This page collects 8 crystals that contain ruthenium together with their density of states near the Fermi level, volume per atom and basal-plane Drude plasma energy, which we calculated with PBE using VASP. Note on the columns: the mean atomic mass follows from the formula alone and does not depend on the calculations. Not every crystal here is necessarily one that can be made. Calculations of this kind do not settle that question, and some entries exist only on paper.

```
crystal    structure  DOS within 0.2 eV of the Fermi level (states/eV per atom)  volume per atom (Å³)  basal-plane Drude plasma energy (eV)  mean atomic mass (u)
Ni2CuRu        P-6m2                                                       1.12                12.058                                  5.87                    71
NiCu3Ru         I4mm                                                       1.02                12.184                                  5.70                    70
CoNiRu2        P-6m2                                                       1.10                12.416                                  6.77                    80
CoRu2      CdI2 type                                                       1.48                12.952                                  8.29                    87
TaAlCoRu        P4mm                                                       0.57                14.066                                  4.13                    92
HfNiRuSi2      I-4m2                                                       0.48                14.522                                  3.86                    79
HfPtRuSi2      I-4m2                                                       0.37                15.629                                  4.29                   106
BaRu2         P6/mmm                                                       0.98                26.031                                  4.63                   113
```

There is a general tendency for the density of states near the Fermi level to be higher in crystals whose basal-plane Drude plasma energy is higher, with some exceptions. One exception to this is CoNiRu2, which has a higher basal-plane Drude plasma energy than Ni2CuRu (6.77 eV against 5.87 eV), yet its density of states near the Fermi level of 1.10 states/eV per atom is lower than the 1.12 states/eV per atom of Ni2CuRu.